## Calculated density, minimum direct gap and mean nearest-neighbour distance of crystals of space group P6_3/mmc

In the table below are the density, minimum direct gap and mean nearest-neighbour distance of 7 crystals of space group P6_3/mmc. These values were not taken from elsewhere but calculated by us with rSCAN in GPAW 26.7.0. No calculation stands behind the mean atomic mass, which we obtained from the formula of each crystal.

```
crystal,density (g/cm³),minimum direct gap (eV),mean nearest-neighbour distance (Å),mean atomic mass (u)
LuGaO3,8.076,3.1,2.00,59
GaInO3,6.649,2.3,2.00,47
Ge,5.280,0.3,2.45,73
ScN,3.680,1.5,2.14,29
C,3.553,5.2,1.53,12
Li3Sb,2.978,2.3,2.71,36
Si,2.317,1.4,2.35,28
```

Looking across the table, the mean atomic mass and the density mostly move together, so that a higher mean atomic mass usually comes with a higher density. The comparison between Ge and LuGaO3 runs the other way. Although the mean atomic mass of Ge is higher, at 73 u against 59 u, its density is lower, at 5.280 g/cm³ against 8.076 g/cm³. Although the atoms of Ge are heavier, it is the less dense of the two because they take up more room, with a volume per atom of 22.841 Å³ against 12.035 Å³ for LuGaO3. Since density is the mean atomic mass divided by the volume per atom, the larger volume accounts for the result.